For 8 crystals of space group P4/mmm, the density, Poisson's ratio, longitudinal speed of sound and transverse speed of sound were calculated with vdW-DF-C09 in SIESTA and collected in the table below.

| crystal | density (g/cm³) | Poisson's ratio | longitudinal speed of sound (km/s) | transverse speed of sound (km/s) |
|---|---|---|---|---|
| AgAu | 14.838 | 0.3854 | 3.56 | 1.539 |
| Ni2CN | 7.184 | 0.3791 | 7.41 | 3.271 |
| WS2O | 5.285 | 0.3025 | 6.51 | 3.462 |
| ZnCuO2 | 7.104 | 0.3414 | 6.60 | 3.241 |
| Ca2SO | 2.874 | 0.2029 | 7.14 | 4.362 |
| WSO2 | 6.040 | 0.2861 | 7.06 | 3.862 |
| HfTiPb2O6 | 9.356 | 0.2756 | 5.82 | 3.238 |
| RbTlH2 | 6.033 | 0.2675 | 2.51 | 1.416 |

Crystals with a higher Poisson's ratio tended to have a higher density as well. Not every crystal followed this tendency. WS2O, with a Poisson's ratio of 0.3025, had a higher Poisson's ratio than HfTiPb2O6 (0.2756), yet its density of 5.285 g/cm³ was lower than the 9.356 g/cm³ of HfTiPb2O6.

A mean Poisson's ratio of 0.2638 was found for the 3 crystals that contain sulfur, compared with 0.3298 for the remainder. The highest Poisson's ratio was calculated for AgAu, at 0.3854, and the lowest Poisson's ratio for Ca2SO, at 0.2029.